## Crystals of four elements: calculated longitudinal speed of sound, linear thermal expansion coefficient at 300 K and volume per atom

The table below lists 11 crystals of four elements together with their longitudinal speed of sound, linear thermal expansion coefficient at 300 K and volume per atom, all of which were calculated with PET-OMAD-S in UPET.

| crystal | structure | longitudinal speed of sound (km/s) | linear thermal expansion at 300 K (×10⁻⁶/K) | volume per atom (Å³) |
|---|---|---|---|---|
| BaSrMo2O8 | I-4 | 4.5 | 13.55 | 15.41 |
| K2MgZnF6 | Fm-3m | 6.0 | 17.68 | 13.02 |
| YTlTeS | C2/m | 3.2 | 15.97 | 28.46 |
| NbV3Fe4Sb4 | P-43m | 5.1 | 7.40 | 16.04 |
| Hf4Si3GeS4 | I-42m | 5.4 | 7.63 | 16.38 |
| In2Cu3RhO6 | C2/m | 5.4 | 7.21 | 12.93 |
| SrCa2BiN | P4/mmm | 4.6 | 15.73 | 24.41 |
| SrCaMg4Sb4 | C2/m | 4.3 | 14.92 | 28.64 |
| Hf4Ni4Ge3Sn | P-43m | 4.7 | 8.03 | 16.76 |
| CaMgSi2O6 | R-3 | 8.9 | 12.27 | 11.15 |
| Mg2SiGeO6 | R3 | 8.7 | 7.12 | 9.31 |

- A general trend links the two properties, in that a larger volume per atom usually comes with a lower longitudinal speed of sound.
- Hf4Si3GeS4 and BaSrMo2O8 run against this tendency. Hf4Si3GeS4 has the larger volume per atom (16.38 Å³ against 15.41 Å³), while its longitudinal speed of sound of 5.4 km/s is higher than the 4.5 km/s of BaSrMo2O8.
- Averaged over the 3 crystals that contain silicon, the longitudinal speed of sound comes to 7.7 km/s. The remaining crystals give a mean of 4.7 km/s.
- The two ends of the table in longitudinal speed of sound are CaMgSi2O6, with 8.9 km/s, and YTlTeS, with 3.2 km/s, the former having the highest longitudinal speed of sound and the latter the lowest longitudinal speed of sound.